## Computed work function and density of states near the Fermi level, films that contain silicon

I used GPAW with r2SCAN to calculate the work function and density of states near the Fermi level of the 13 films that contain silicon in this table. I did not relax the structures with the method used for these numbers. They were relaxed with PBEsol first.

```
crystal         crystal structure                     film  work function (eV)  DOS within 0.2 eV of the Fermi level (states/eV per atom)
CoSi2(111)               fluorite                   18.4 Å                 5.2                                                      0.452
Pt2SiGe(010)               P2_1/m                    3.6 Å                 5.0                                                      0.573
VCo2NiSi2(010)             P2_1/m                    7.1 Å                 4.9                                                      0.723
Si3C(11-20)                   R3m                    9.9 Å                 4.8                                                      0.256
PdPtSiGe(100)              Pmn2_1                    5.4 Å                 4.7                                                      0.461
WSi2(001)                       –   8 Å, Si at the surface                 4.6                                                      0.458
ZrCuSiAs(100)              P4/nmm                    7.3 Å                 4.6                                                      0.476
TiSi2(001)                   Cmcm                    5.3 Å                 4.5                                                      0.463
WSiGe(110)                   I4mm                    9.2 Å                 4.4                                                      0.513
TaSi2(001)                 I4/mmm                    8.2 Å                 4.2                                                      0.361
HfTiSi2(010)               Pmc2_1                   10.2 Å                 4.0                                                      0.627
CaSi(100)                       –  11 Å, Ca at the surface                 3.6                                                      0.422
Ba3Al2Si2(010)               Immm                    7.5 Å                 3.2                                                      0.679
```

The work function and the density of states near the Fermi level do not appear to be related in any clear way here.